Crystals of space group Amm2 that contain oxygen: mean nearest-neighbour distance and density

Below are 10 crystals of space group Amm2 that contain oxygen. For each one the table gives the mean nearest-neighbour distance and density, as calculated with MACE-MPA-0+D3(BJ) in MACE.

| crystal | mean nearest-neighbour distance (Å) | density (g/cm³) |
|---|---|---|
| MgTaVO6 | 1.81 | 4.0 |
| MgZn3O4 | 1.95 | 4.7 |
| Al3InO4 | 1.96 | 3.9 |
| MgZrTiO5 | 1.97 | 4.0 |
| ZnSnO3 | 1.99 | 4.6 |
| KYTi2O6 | 2.02 | 4.5 |
| CaSnO3 | 2.08 | 5.1 |
| HfPbO3 | 2.12 | 10.0 |
| KLaHf2O6 | 2.19 | 7.6 |
| CsLaHf2O6 | 2.21 | 8.4 |

The table spans density values from 3.9 g/cm³ for Al3InO4 up to 10.0 g/cm³ for HfPbO3. In most cases, the crystals with a larger mean nearest-neighbour distance also show a higher density. Exceptions exist. Take MgZrTiO5: its mean nearest-neighbour distance, 1.97 Å, is larger than that of MgZn3O4, 1.95 Å. Yet its density, 4.0 g/cm³, is lower than that of MgZn3O4, 4.7 g/cm³. Of the crystals listed, 3 contain hafnium. Their mean density is 8.7 g/cm³, while the others have a mean of 4.4 g/cm³.